# Fermi velocity and mean nearest-neighbour distance of elemental crystals

For 16 elemental crystals, the Fermi velocity and mean nearest-neighbour distance were calculated with r2SCAN+D3(BJ) using VASP 6.6.1, and the results are collected in the table below.

```
crystal  structure  mean Fermi velocity (×10⁵ m/s)  mean nearest-neighbour distance (Å)
Si           Pm-3m                            13.6                                2.508
Br            Immm                             8.6                                2.598
Zn             hcp                            15.1                                2.601
Se            Pmma                            10.6                                2.615
Se           Pm-3m                            16.8                                2.797
Al             fcc                            15.3                                2.804
Al             hcp                            15.2                                2.804
Br          I4/mmm                            13.0                                2.843
Ag            R-3m                            13.8                                2.878
Ag        P6_3/mmc                            14.3                                2.880
Ag             fcc                            14.8                                2.880
Au             fcc                            14.3                                2.901
Li             bcc                             9.2                                2.975
In           Pm-3m                            14.3                                3.020
Sb             fcc                            14.5                                3.348
Ca             fcc                             4.6                                3.913
```

Knowing the mean nearest-neighbour distance of a crystal in this table tells us little about its Fermi velocity.